For this table we took 14 crystals of space group Pmc2_1 and ran HSE06 calculations in the unnamed plane-wave code to get their lattice parameter a, formation energy and density. Mean atomic mass was taken straight from the formula rather than from the calculations.

```
crystal      a (Å)  mean atomic mass (u)  formation energy (eV/atom)  density (g/cm³)
Cs2Sn2Br5Cl   4.51                  93.8                       -1.36             4.12
Al4RuOs       4.15                  66.5                       -0.66             8.00
PdIrGe2       3.61                 111.0                       -0.56            11.75
NiPtGe2       3.53                  99.8                       -0.47            11.27
PtIrSi2       3.53                 110.9                       -0.90            12.72
PdPtSi2       3.52                  89.4                       -0.73            10.05
NiIrGe2       3.50                  99.0                       -0.41            11.48
NiPtSi2       3.42                  77.5                       -0.67             9.65
NiPdGe2       3.41                  77.6                       -0.45             8.84
CoPtSi2       3.36                  77.5                       -0.61             9.90
CoNiGe2       3.36                  65.7                       -0.17             8.45
NiPdSi2       3.30                  55.3                       -0.58             6.96
NiIrSi2       3.24                  76.8                       -0.70             9.82
CoNiSi2       3.21                  43.4                       -0.44             6.24
```

As a tendency rather than a strict rule, the crystals with the larger lattice parameters a also had the higher mean atomic masses. Take Al4RuOs and NiIrGe2. Al4RuOs had a larger lattice parameter a (4.15 Å vs. 3.50 Å) but a lower mean atomic mass (66.5 u vs. 99.0 u), which went against the trend. Cs2Sn2Br5Cl and PtIrSi2 broke the pattern too: Cs2Sn2Br5Cl had the larger lattice parameter a, 4.51 Å against 3.53 Å, yet its mean atomic mass was lower, 93.8 u against 110.9 u. For NiIrSi2 and CoNiSi2 the lattice parameter a was practically the same (3.24 Å and 3.21 Å), while the mean atomic mass was not, with 76.8 u for NiIrSi2 and 43.4 u for CoNiSi2. We grouped together the 8 crystals that contain nickel. Their lattice parameter a averaged 3.37 Å, while the other crystals averaged 3.78 Å.